### Computed electron affinity, layer spacing and minimum direct gap for a set of sheets that contain platinum

For 10 sheets that contain platinum, we report the electron affinity, layer spacing and minimum direct gap as obtained from calculations with PBE+D3(BJ), run in the unnamed code.

\begin{tabular}{lrrrr}
\hline
crystal & form & electron affinity (eV) & layer spacing (Å) & minimum direct gap (eV) \\
\hline
PtSe2 & 2 layers & 4.56 & 4.98 & 0.8 \\
PtSnSe4 & 3 layers & 4.91 & 5.52 & 0.5 \\
HfPt2Se6 & 2 layers & 4.62 & 5.60 & 0.8 \\
TiPtSnSe6 & 3 layers & 4.89 & 5.79 & 0.5 \\
PtSnS4 & 2 layers & 4.85 & 5.34 & 1.4 \\
PtSn2Se2S4 & 2 layers & 5.02 & 5.66 & 1.2 \\
PdPtCl4 & 2 layers & 5.23 & 5.01 & 1.1 \\
PtS2 & 2 layers & 4.73 & 4.78 & 1.2 \\
Pt3Se4S2 & 2 layers & 4.60 & 4.96 & 0.5 \\
HfPt2S6 & 2 layers & 4.85 & 5.41 & 1.3 \\
\hline
\end{tabular}

For the 6 crystals that contain selenium, the mean minimum direct gap comes to 0.7 eV, against 1.2 eV for the other entries. In this table, the layer spacing and the minimum direct gap show no clear relation to each other.